# Values of volume per atom, density and density of states near the Fermi level in crystals of four elements

What follows is a table of volume per atom, density and density of states near the Fermi level for 14 crystals of four elements, computed with PBEsol in GPAW. The mean atomic mass column did not need any calculation, since it comes straight from the chemical formula.

| crystal | structure | mean atomic mass (u) | volume per atom (Å³) | density (g/cm³) | DOS within 0.2 eV of the Fermi level (states/eV per atom) |
|---|---|---|---|---|---|
| Ti2NClF2 | Pmmm | 30.53 | 13.2 | 3.84 | 0.42 |
| Cr2Cu2AsP | P4mm | 56.16 | 12.8 | 7.28 | 0.48 |
| LuNi2SiB2 | I4/mmm | 57.01 | 12.3 | 7.70 | 0.35 |
| BaCaCu2Si2 | Pmm2 | 60.11 | 22.2 | 4.49 | 0.58 |
| ZrNb2RuSi4 | Pm | 61.31 | 15.1 | 6.73 | 0.60 |
| AlNiCuAg | F-43m | 64.27 | 13.1 | 8.16 | 0.40 |
| Ba2CaReS6 | I4/m | 69.33 | 23.9 | 4.82 | 0.49 |
| NiCu4AgSn2 | Pm | 82.27 | 14.4 | 9.52 | 0.38 |
| Ni4CuAuSn2 | Amm2 | 91.59 | 13.6 | 11.15 | 0.59 |
| LiCuRhBi | F-43m | 95.59 | 15.8 | 10.05 | 0.59 |
| Au4PBrO4 | C2/m | 96.28 | 16.6 | 9.64 | 0.59 |
| PdPtSiSn | Pmc2_1 | 112.07 | 17.2 | 10.85 | 0.24 |
| InCuAu2Sn4 | P2/m | 130.89 | 23.0 | 9.46 | 0.41 |
| IrRuGePb | P4mm | 143.28 | 16.1 | 14.75 | 0.57 |

There is a tendency for a higher density to go with a higher mean atomic mass. It is a tendency, not a strict rule. The tendency does not hold for Ni4CuAuSn2 and InCuAu2Sn4. Although Ni4CuAuSn2 has a higher density (11.15 g/cm³ against 9.46 g/cm³), its mean atomic mass (91.59 u) is lower than that of InCuAu2Sn4 (130.89 u). It may look odd that InCuAu2Sn4 is less dense than Ni4CuAuSn2 when its atoms are heavier. The explanation is that they take up more room, 23.0 Å³ per atom against 13.6 Å³. Density is mean atomic mass over volume per atom, so the extra volume more than makes up for the extra mass. Likewise, LuNi2SiB2 has a higher density than Ba2CaReS6 (7.70 g/cm³ and 4.82 g/cm³), but the mean atomic mass of LuNi2SiB2 is lower than that of Ba2CaReS6, with 57.01 u against 69.33 u. Ba2CaReS6 is less dense than LuNi2SiB2 even with its heavier atoms. The whole explanation is volume: Ba2CaReS6 has 23.9 Å³ per atom, LuNi2SiB2 has 12.3 Å³. Density being mean atomic mass over volume per atom, the larger volume decides it.